Here are 9 cadmium-doped crystals that contain arsenic with their distance to the site's neighbours and change in volume per atom. The values come from PET-OMat-S+D3(BJ) calculations run in UPET.

```
crystal	crystal structure	defect	mean distance to neighbours (Å)	change in volume (%)
GaAlAs2	P-4m2	Cd-doped, cell of 32 atoms	2.592	1.317
AlGa5Sb2As4	Cm	Cd-doped, cell of 24 atoms	2.640	1.280
AlGaSbAs	Pmm2	Cd-doped, cell of 32 atoms	2.692	0.943
AlIn5AsP5	P3m1	Cd-doped, cell of 48 atoms	2.576	0.798
AlGa2In2As5	R3m	Cd-doped, cell of 40 atoms	2.607	0.751
Al2Ga3InAs6	P3m1	Cd-doped, cell of 48 atoms	2.587	0.714
Al2In3As3P2	R3m	Cd-doped, cell of 30 atoms	2.548	-0.041
GaIn2AsP2	Cm	Cd-doped, cell of 36 atoms	2.559	-0.174
GaInAsP	Pmm2	Cd-doped, cell of 32 atoms	2.564	-0.268
```

Crystals with a larger change in volume per atom mostly have a larger distance to the site's neighbours as well, though not in every case. This does not hold for Cd-doped GaAlAs2 and Cd-doped AlGaSbAs, though: the change in volume per atom of Cd-doped GaAlAs2 is larger (1.317 % compared with 0.943 %), yet its distance to the site's neighbours is smaller than that of Cd-doped AlGaSbAs (2.592 Å compared with 2.692 Å). A further exception: Cd-doped Al2In3As3P2 has a larger change in volume per atom than Cd-doped GaInAsP (-0.041 % and -0.268 %), and still its distance to the site's neighbours of 2.548 Å is smaller than the 2.564 Å of Cd-doped GaInAsP. The largest change in volume per atom belongs to Cd-doped GaAlAs2 (1.317 %), the smallest to Cd-doped GaInAsP (-0.268 %).